Below are the volume per atom and density for 20 crystals that contain gold. All values were calculated with PET-MAD-S 1.6 using UPET.

```
crystal                volume per atom (Å³)  density (g/cm³)
AuPd2Sn2 (P3m1)                      19.639             10.9
InAu4Bi (R3)                         20.912             14.7
AgAu (WC type)                       17.606             14.4
Cu2AuCl3 (P-3m1)                     17.681              6.7
LiAu (R-3m)                          15.551             10.9
AuSbS2 (C2/m)                        21.500              7.4
CdAu3 (Cu3Au type)                   18.189             16.1
AgAuBr2 (R3m)                        29.922              6.4
AuAsF4 (Cmmm)                        16.286              5.9
Ag3Au3Sn2 (R3m)                      19.373             12.3
CuAgAu4Sn6 (P3m1)                    22.271             10.4
Li2AuGe (F-43m)                      14.717              8.0
Au4SnSb (R3)                         20.587             13.8
NaAuRe2O8 (I-4)                      14.066              7.1
AuSn (Pnma)                          22.257             11.8
Ti2AuPd (Pmm2)                       16.021             10.3
AlGaAu (half-Heusler)                18.452              8.8
InAu6Sn (P4/mmm)                     18.895             15.5
Au2As (cubic Laves)                  19.263             13.5
In2Au3 (P-3m1)                       21.316             12.8
```

For these crystals, the density does not follow the volume per atom in any clear way. Density is the mean atomic mass divided by the volume per atom. With the mass in u and the volume in Å³, multiplying by 1.6605 gives the density in g/cm³. Averaged over the 3 crystals that contain indium, the density is 14.3 g/cm³, compared with 10.3 g/cm³ for the rest. The volume per atom of AgAu (17.606 Å³) is close to that of Cu2AuCl3 (17.681 Å³). Their density, however, differs clearly: 14.4 g/cm³ for AgAu, 6.7 g/cm³ for Cu2AuCl3.